# Tabulated formation energy, mean nearest-neighbour distance and maximum zone-centre phonon frequency without LO shift of crystals that contain boron

Listed below are 9 crystals that contain boron together with their formation energy, mean nearest-neighbour distance and maximum zone-centre phonon frequency without LO shift, as calculated with MACE-MPA-0 using MACE. The column with the mean atomic mass is derived from the formula and not from any calculation.

\begin{tabular}{lrrrr}
\hline
crystal & formation energy (eV/atom) & mean nearest-neighbour distance (Å) & max. phonon at Γ, no LO shift (cm⁻¹) & mean atomic mass (u) \\
\hline
Ga4InBN6 (P3m1) & -0.285 & 1.871 & 1010 & 40.7 \\
Al3BSb2As2 (Amm2) & -0.042 & 2.370 & 387 & 60.6 \\
B2AsN (R3m) & 0.058 & 1.711 & 914 & 27.6 \\
HfB2 (P6/mmm) & -1.027 & 2.053 & 720 & 66.7 \\
B2PN (R3m) & -0.316 & 1.685 & 767 & 16.7 \\
MnFe7B4 (Cmm2) & -0.313 & 2.141 & 519 & 40.8 \\
Al2B2AsN3 (Amm2) & -0.463 & 1.647 & 1106 & 24.1 \\
Ba2RuBO6 (Fm-3m) & -1.674 & 2.045 & 566 & 48.3 \\
ScBAs2 (Cm) & -0.416 & 2.223 & 810 & 51.4 \\
\hline
\end{tabular}

The highest maximum zone-centre phonon frequency without LO shift in the table belongs to Al2B2AsN3 (1106 cm⁻¹), the lowest to Al3BSb2As2 (387 cm⁻¹). The mean nearest-neighbour distance and the maximum zone-centre phonon frequency without LO shift tend to move in opposite directions: where the mean nearest-neighbour distance is larger, the maximum zone-centre phonon frequency without LO shift is mostly lower. One counterexample is ScBAs2, whose mean nearest-neighbour distance of 2.223 Å is larger than that of Ba2RuBO6 (2.045 Å). Its maximum zone-centre phonon frequency without LO shift of 810 cm⁻¹ is nevertheless higher than the 566 cm⁻¹ found for Ba2RuBO6. The 4 crystals that contain nitrogen have a mean maximum zone-centre phonon frequency without LO shift of 949 cm⁻¹, while the others average 600 cm⁻¹. These calculations leave open whether every crystal listed can be made, and several exist only on paper.